Calculated density of states near the Fermi level, density and lattice parameter a for crystals of the CsCl type

Below, the density of states near the Fermi level, density and lattice parameter a of 10 crystals of the CsCl type are shown. These values were obtained from revPBE calculations in Quantum ESPRESSO. The mean atomic mass is not a result of the calculations. It follows from the formula.

<table>
<tr><th>crystal</th><th>DOS within 0.2 eV of the Fermi level (states/eV per atom)</th><th>mean atomic mass (u)</th><th>density (g/cm³)</th><th>a (Å)</th></tr>
<tr><td>BeNi</td><td>0.507</td><td>33.85</td><td>6.177</td><td>2.63</td></tr>
<tr><td>AlNi</td><td>0.437</td><td>42.84</td><td>5.775</td><td>2.91</td></tr>
<tr><td>YMg</td><td>1.275</td><td>56.61</td><td>3.332</td><td>3.84</td></tr>
<tr><td>AlPd</td><td>0.323</td><td>66.70</td><td>7.507</td><td>3.09</td></tr>
<tr><td>TiRu</td><td>0.272</td><td>74.47</td><td>8.347</td><td>3.09</td></tr>
<tr><td>TiRh</td><td>1.498</td><td>75.39</td><td>8.199</td><td>3.13</td></tr>
<tr><td>ZrRu</td><td>0.304</td><td>96.15</td><td>9.031</td><td>3.28</td></tr>
<tr><td>WSi</td><td>1.116</td><td>105.96</td><td>12.229</td><td>3.06</td></tr>
<tr><td>MgAu</td><td>0.293</td><td>110.64</td><td>9.939</td><td>3.33</td></tr>
<tr><td>TaRu</td><td>1.581</td><td>141.01</td><td>14.485</td><td>3.19</td></tr>
</table>

Of all entries, the density of states near the Fermi level of TaRu is highest (1.581 states/eV per atom). That of TiRu is lowest (0.272 states/eV per atom). For these crystals, the mean atomic mass cannot be told from the density of states near the Fermi level. No clear relation is found.